Calculated net spin moment per atom, work function and density of states near the Fermi level are given for 6 films with (11-20) faces, using PBE as implemented in VASP.

\begin{tabular}{lrrrrr}
\hline
crystal & crystal structure & film & net moment per atom (μB) & work function (eV) & DOS within 0.2 eV of the Fermi level (states/eV per atom) \\
\hline
Co4Ni2Rh(11-20) & R3m & 3.8 Å & 1.401 & 4.41 & 1.474 \\
Co2Ni3Cu2(11-20) & R3m & 6.2 Å & 0.774 & 4.45 & 1.142 \\
MnCoPb(11-20) & P6\_3/mmc & 6.7 Å & 1.624 & 4.22 & 1.120 \\
FeNi(11-20) & R-3m & 7.5 Å & 1.704 & 4.20 & 1.115 \\
AlCo(11-20) & R-3m & 6.8 Å & 0.407 & 4.12 & 0.981 \\
Fe2TeSe(11-20) & P-6m2 & 6.0 Å & 1.109 & 4.98 & 0.876 \\
\hline
\end{tabular}

No clear relation between density of states near the Fermi level and work function is apparent in this table. With 4.98 eV, the work function of Fe2TeSe(11-20) is the largest in the set. At the other end, AlCo(11-20) has 4.12 eV.